### Crystals with the cubic perovskite structure and their density, minimum direct gap, formation energy and volume per atom

The table lists the density, minimum direct gap, formation energy and volume per atom of 11 crystals with the cubic perovskite structure. All values were calculated with optB88-vdW in SIESTA.

| crystal | density (g/cm³) | minimum direct gap (eV) | formation energy (eV/atom) | volume per atom (Å³) |
|---|---|---|---|---|
| KCaCl3 | 2.021 | 5.1 | −2.5785 | 30.5 |
| SrHfO3 | 7.388 | 4.0 | −3.7816 | 14.1 |
| LaAlO3 | 6.373 | 3.7 | −3.6659 | 11.1 |
| SrZrO3 | 5.209 | 3.6 | −3.6997 | 14.5 |
| LaGaO3 | 7.067 | 3.5 | −2.9296 | 12.1 |
| YAlO3 | 5.294 | 3.5 | −3.6025 | 10.3 |
| KCdCl3 | 2.992 | 2.3 | −1.6968 | 28.6 |
| SrTiO3 | 5.016 | 2.2 | −3.6356 | 12.1 |
| KPbCl3 | 3.211 | 2.2 | −1.6851 | 36.5 |
| KNbO3 | 4.588 | 2.1 | −2.8809 | 13.0 |
| GaBiO3 | 9.048 | 1.9 | −1.5483 | 12.0 |

In most cases, a higher density comes with a smaller volume per atom. An exception is SrHfO3. Its density of 7.388 g/cm³ is higher than the 5.294 g/cm³ of YAlO3. Its volume per atom of 14.1 Å³ is larger than the 10.3 Å³ of YAlO3. SrHfO3 is denser than YAlO3, although its volume per atom is larger. The reason is that its atoms are heavier on average: 62.8 u against 32.8 u. SrZrO3 and KNbO3 also break the trend. SrZrO3 has the higher density, 5.209 g/cm³ compared with 4.588 g/cm³. But its volume per atom, 14.5 Å³, is larger than the 13.0 Å³ of KNbO3. SrZrO3 has the larger volume per atom, yet it is denser than KNbO3. Its atoms are heavier on average, at 45.4 u against 36.0 u. That accounts for the difference. We can split the table in two. The 3 crystals that contain chlorine average 31.9 Å³ in volume per atom. The others average 12.4 Å³.